This screening covered 6 crystals of space group P4/nmm that contain bromine. Their density and volume per atom were computed with PBE in VASP 6.6.1 and are collected in the table. The mean atomic mass depends only on the formula, so it is not a result of the calculations.

```
crystal  density (g/cm³)  volume per atom (Å³)  mean atomic mass (u)
KBeBr                1.5                  46.8                    43
RbBr                 3.7                  36.8                    83
CsBr2                3.9                  41.7                    98
TaHBr2               4.8                  29.5                    85
ReBr2                6.2                  30.7                   115
BiBrO                7.2                  23.4                   102
```

- The largest volume per atom in the table, 46.8 Å³, is found for KBeBr. At the other end, BiBrO has the smallest volume per atom, 23.4 Å³.
- On the whole, the larger the volume per atom, the lower the density.
- The trend has exceptions. CsBr2 has a larger volume per atom than RbBr (41.7 Å³ against 36.8 Å³), yet its density, 3.9 g/cm³, is higher than that of RbBr, 3.7 g/cm³.
- CsBr2 is denser than RbBr even though its atoms take up more room. The reason is the mean atomic mass: 98 u for CsBr2 against 83 u for RbBr.